# Calculated minimum direct gaps of crystals of three elements

Listed in the table are the minimum direct gaps of 14 crystals of three elements, computed with G0W0@HSE06 using the VASP code. The structures themselves come from an earlier relaxation with HSE06, not from the method used for the properties. The column with the mean atomic mass follows from the formula alone, not from the calculations.

| crystal | minimum direct gap (eV) | mean atomic mass (u) |
|---|---|---|
| AlInAs2 (P3m1) | 1.7 | 72.91 |
| Mg4Te3S (Cm) | 3.4 | 64.01 |
| K2PtCl6 (Fm-3m) | 4.9 | 54.00 |
| CaTiO3 (I4/mcm) | 4.4 | 27.19 |
| SiC2N4 (Pn-3m) | 6.6 | 15.45 |
| GaAuS2 (I-42d) | 1.1 | 82.70 |
| InAgSe2 (I-42d) | 1.0 | 95.16 |
| Rb2PtCl6 (Fm-3m) | 5.1 | 64.30 |
| ZnSiAs2 (I-42d) | 1.9 | 60.83 |
| Al3InP4 (Amm2) | 2.5 | 39.96 |
| NbInO4 (P2/c) | 5.5 | 45.29 |
| SiGeO4 (I-4) | 8.9 | 27.45 |
| TiGeO4 (I-4) | 7.8 | 30.75 |
| Cs2PtCl6 (Fm-3m) | 5.2 | 74.84 |

The minimum direct gap is largest for SiGeO4 (8.9 eV) and smallest for InAgSe2 (1.0 eV). If you sort the table by minimum direct gap, you will find that a larger minimum direct gap generally means a lower mean atomic mass. Look at Cs2PtCl6 and Al3InP4 to see that the rule is not strict: Cs2PtCl6 has a larger minimum direct gap (5.2 eV against 2.5 eV), but a higher mean atomic mass (74.84 u against 39.96 u). NbInO4 and CaTiO3 likewise do not follow this pattern. With 5.5 eV, NbInO4 has a larger minimum direct gap than CaTiO3, which has 4.4 eV, but the mean atomic mass of NbInO4 (45.29 u) is higher than that of CaTiO3 (27.19 u). In the series K2PtCl6 4.9 eV, Rb2PtCl6 5.1 eV, Cs2PtCl6 5.2 eV, only one element changes, moving down its group of the periodic table, and the minimum direct gap increases each time. It helps to split the table in two. Of the crystals, 4 contain oxygen, and their mean minimum direct gap is 6.7 eV, whereas the other crystals have a mean of 3.3 eV.